### Crystals of space group Cc: band gaps

The table below lists the band gaps of 10 crystals of space group Cc, as calculated with PBE+D3(BJ) in VASP. The crystal structures had been relaxed with PBE before these calculations. The mean atomic mass follows from the formula and is therefore not a calculated result.

| crystal | mean atomic mass (u) | band gap (eV) |
|---|---|---|
| Cs3La3Si2I4 | 114.94 | 0.638 |
| Cs3La3Si2Br4 | 99.27 | 0.698 |
| Ga2Se3 | 75.27 | 0.997 |
| AlAgSeS | 61.47 | 1.445 |
| Ga3AsP2 | 57.67 | 1.088 |
| Ga3P2N | 47.52 | 0.909 |
| BiPO5 | 45.71 | 2.172 |
| SbPO5 | 33.25 | 1.383 |
| AsPO5 | 26.56 | 2.811 |
| SiO2 | 20.03 | 5.568 |

As the mean atomic mass increases, the band gap mostly decreases. Compare AlAgSeS with Ga3P2N. The mean atomic mass is higher for AlAgSeS (61.47 u, against 47.52 u), while the band gap of AlAgSeS is larger (1.445 eV, against 0.909 eV). The band gap is largest for SiO2, at 5.568 eV, and smallest for Cs3La3Si2I4, at 0.638 eV.

Whether all of these crystals can actually be made is not shown by calculations of this kind, and some of them exist only on paper.